# Computed distance to the site's neighbours and change in volume per atom for a set of point defects in crystals that contain tantalum

We report the distance to the site's neighbours and change in volume per atom of 11 point defects in crystals that contain tantalum. Every value results from a calculation with PET-OMAD-S in UPET 0.3.1.

```
crystal     crystal structure                      defect  mean distance to neighbours (Å)  change in volume (%)
TaNbC                    P3m1                    16.7% Hf                           2.2389                  1.10
TaW2N3                  P-6m2                     16.7% O                           2.4166                 13.58
Ti2TaSi3C6               P3m1                     4.17% N                           1.9835                 -0.43
Ta2Nb2AsP3                 C2                      25% Hf                           2.5922                  1.55
TaCo2Mo                  Cmmm                    12.5% Pd                           2.6997                  2.18
TaMoC2                  P-6m2                      25% Nb                           2.2642                 -0.01
TaNbSi2                  Pmm2                    12.5% As                           2.8892                  1.24
TaNbC2                   P3m1  Zr-doped, cell of 48 atoms                           2.2677                  0.54
TaNb4N5                  Amm2                      10% Cl                           2.3532                  4.53
TaMoCN                  P-6m2   O-doped, cell of 32 atoms                           2.2596                  0.63
Ta3VW2N6                 Pmm2                     16.7% O                           2.2532                  0.72
```

Of all entries, TaNbSi2 with 12.5% As shows the largest distance to the site's neighbours, at 2.8892 Å, while Ti2TaSi3C6 with 4.17% N shows the smallest distance to the site's neighbours, at 1.9835 Å. The change in volume per atom and the distance to the site's neighbours follow a common trend: where the change in volume per atom is larger, the distance to the site's neighbours is usually larger too. The trend does not hold for TaNbC with 16.7% Hf and TaMoC2 with 25% Nb. Although the change in volume per atom of TaNbC with 16.7% Hf is larger (1.10 % against -0.01 %), its distance to the site's neighbours is smaller (2.2389 Å against 2.2642 Å). The trend also fails for TaW2N3 with 16.7% O relative to TaNbSi2 with 12.5% As. For TaW2N3 with 16.7% O we obtain a change in volume per atom of 13.58 % and a distance to the site's neighbours of 2.4166 Å, and for TaNbSi2 with 12.5% As the values are 1.24 % and 2.8892 Å. Thus TaW2N3 with 16.7% O has the larger change in volume per atom but the smaller distance to the site's neighbours. For the 5 entries that contain carbon, the average distance to the site's neighbours comes to 2.2028 Å, while the remaining entries average 2.5340 Å.